## Calculated band gap, ionisation energy and electron affinity for films with (10-10) faces

What you see in the table are the band gap, ionisation energy and electron affinity of 7 films with (10-10) faces, calculated with r2SCAN+D4 using VASP 6.6.1. The crystal structures were relaxed beforehand with r2SCAN, and these calculations start from those structures.

\begin{tabular}{lrrrrr}
\hline
crystal & crystal structure & film & band gap (eV) & ionisation energy (eV) & electron affinity (eV) \\
\hline
BP(10-10) & wurtzite & 16.5 Å & 0.627 & 5.05 & 4.421 \\
HgS(10-10) & wurtzite & 10.8 Å & 0.709 & 5.75 & 5.036 \\
CdSe(10-10) & wurtzite & 3.7 Å & 2.121 & 5.83 & 3.709 \\
CdTe(10-10) & wurtzite & 4.0 Å & 2.143 & 5.56 & 3.416 \\
SiC(10-10) & wurtzite & 13.3 Å, H-capped & 2.995 & 5.11 & 2.111 \\
Al5GaN6(10-10) & P31m & 14.1 Å & 3.494 & 6.02 & 2.523 \\
CsCdBr3(10-10) & P6\_3/mmc & 19.8 Å & 3.658 & 6.08 & 2.422 \\
\hline
\end{tabular}

The band gap and the ionisation energy mostly go up together here. Where the band gap is larger, the ionisation energy is usually higher too. One pair that breaks the pattern is SiC(10-10) and HgS(10-10). The band gap of SiC(10-10) is 2.995 eV and that of HgS(10-10) is 0.709 eV, yet the ionisation energy of SiC(10-10), 5.11 eV, is lower than the 5.75 eV of HgS(10-10).